The table lists 7 films that contain molybdenum with their work function and density of states near the Fermi level, calculated with LDA in SIESTA. All structures were taken after a relaxation with PBEsol.

| crystal | crystal structure | film | work function (eV) | DOS within 0.2 eV of the Fermi level (states/eV per atom) |
|---|---|---|---|---|
| WMo5(100) | P2/m | 10.8 Å | 3.829 | 0.610 |
| CoMoSi(110) | half-Heusler | 3.9 Å | 4.685 | 1.205 |
| MoCS(010) | Cmc2_1 | 5.0 Å | 4.767 | 0.310 |
| Nb2WMo2(10-11) | R-3m | 11.3 Å | 3.227 | 0.770 |
| TiNi2Pt2Mo(010) | Cm | 8.2 Å | 4.361 | 0.851 |
| WMo(010) | Imma | 6.7 Å | 4.708 | 0.836 |
| WMoN2(110) | Pmm2 | 5.0 Å | 3.785 | 0.556 |

Of all entries, CoMoSi(110) has the highest density of states near the Fermi level (1.205 states/eV per atom) and MoCS(010) has the lowest (0.310 states/eV per atom). The work function and the density of states near the Fermi level vary here without a clear connection. MoCS(010) and WMo(010) have nearly the same work function, 4.767 eV and 4.708 eV, but clearly different densities of states near the Fermi level, 0.310 states/eV per atom and 0.836 states/eV per atom.